**Crystals of space group Pm-3m: calculated volume per atom and density**

Listed here are 8 crystals of space group Pm-3m together with their volume per atom and density, as calculated in VASP at the PBEsol+D3(BJ) level.

| crystal | volume per atom (Å³) | density (g/cm³) |
|---|---|---|
| Sr3BiAs | 37.3 | 4.9 |
| Sr3SbAs | 36.7 | 4.2 |
| Sr3BiP | 35.5 | 4.7 |
| Sr3BiN | 26.7 | 6.1 |
| Ca3TeC | 23.2 | 3.7 |
| Ca3SeC | 22.3 | 3.1 |
| Ca3CS | 21.8 | 2.5 |
| As | 18.8 | 6.6 |

The density ranges from 2.5 g/cm³ for Ca3CS to 6.6 g/cm³ for As. The density shows no obvious dependence on the volume per atom across the table.

The density follows from the mean atomic mass over the volume per atom. For mass in u and volume in Å³, the factor 1.6605 converts the result to g/cm³. The density shows no steady trend through Sr3BiN 6.1 g/cm³, Sr3BiP 4.7 g/cm³, Sr3BiAs 4.9 g/cm³, where a single element is exchanged for the next one down the group.